### Calculated work function and density of states near the Fermi level for films that contain germanium

The table lists the work function and density of states near the Fermi level of 17 films that contain germanium, calculated with optB88-vdW in CP2K 2026.2. Before these calculations, PBEsol relaxes the crystal structures.

| crystal | crystal structure | film | work function (eV) | DOS within 0.2 eV of the Fermi level (states/eV per atom) |
|---|---|---|---|---|
| Si2GeC(010) | Cm | 5.2 Å | 4.572 | 0.19 |
| NiPd2IrGe2(001) | P-4m2 | 19.1 Å | 4.825 | 0.44 |
| TiSiGe(110) | F222 | 6.3 Å | 4.708 | 0.49 |
| Zr2SiGe(010) | Pmn2_1 | 14.0 Å | 3.015 | 0.50 |
| Hf2Ge3Pb(100) | – | 8 Å, Pb at the surface | 4.385 | 0.57 |
| Pt2Ge3(100) | Pnma | 8.2 Å | 4.976 | 0.57 |
| Pt2SiGe(010) | P2_1/m | 3.6 Å | 5.034 | 0.59 |
| Hf2Ge3Sn(100) | – | 8 Å, Sn at the surface | 4.593 | 0.62 |
| BaCaGeSn(010) | – | 9 Å, Ba at the surface | 2.975 | 0.64 |
| SrNi2Ge2(101) | I4/mmm | 3.8 Å | 4.510 | 0.65 |
| RhGe(100) | Pnma | 8.5 Å | 4.824 | 0.65 |
| Ca2GeSn(010) | – | 9 Å, Ca at the surface | 3.583 | 0.66 |
| TiGe2(100) | Fddd | 3.8 Å | 4.238 | 0.66 |
| HfGe2(100) | – | 8 Å, Ge at the surface | 4.709 | 0.68 |
| MoSiGe(110) | I4mm | 6.9 Å | 4.470 | 0.69 |
| Hf2SiGe3(100) | – | 8 Å, Si at the surface | 4.727 | 0.70 |
| Ta3Si2Ge4(001) | C2 | 6.7 Å | 4.481 | 0.90 |

The work function peaks at 5.034 eV for Pt2SiGe(010) and bottoms out at 2.975 eV for BaCaGeSn(010). Sorting by the density of states near the Fermi level leaves the work function without any clear pattern. Compare SrNi2Ge2(101) and Ca2GeSn(010): similar densities of states near the Fermi level (0.65 states/eV per atom, 0.66 states/eV per atom), clearly different work functions (4.510 eV, 3.583 eV).